For 8 crystals of space group Amm2, the table gives the longitudinal speed of sound, minimum optical phonon frequency and Debye temperature as we calculate them with MACE-MPA-0, using MACE 0.3.16.

| crystal | longitudinal speed of sound (km/s) | min. optical phonon at Γ (cm⁻¹) | elastic Debye temperature (K) |
|---|---|---|---|
| SrRu2PbO6 | 5.0 | 45.6 | 365 |
| CoCu | 5.1 | 116.0 | 391 |
| Co3Pd2PtSi3 | 5.4 | 74.4 | 386 |
| Ti3Al2Ni2Cu3 | 5.8 | 99.8 | 420 |
| CoRu5Mo2 | 6.5 | 101.0 | 496 |
| Zn3CuO4 | 5.4 | 73.4 | 340 |
| Ta2NbCN2 | 5.9 | 111.2 | 414 |
| Co7Rh | 6.0 | 120.2 | 470 |

Sorting the rows by Debye temperature shows that the minimum optical phonon frequency mostly grows along with it, so a higher Debye temperature tends to mean a higher minimum optical phonon frequency. Ti3Al2Ni2Cu3 and CoCu go against this tendency. The Debye temperature of Ti3Al2Ni2Cu3 is higher (420 K against 391 K), yet its minimum optical phonon frequency is lower (99.8 cm⁻¹ against 116.0 cm⁻¹). With almost equal Debye temperature, 391 K for CoCu and 386 K for Co3Pd2PtSi3, the two crystals still differ clearly in minimum optical phonon frequency (116.0 cm⁻¹ and 74.4 cm⁻¹).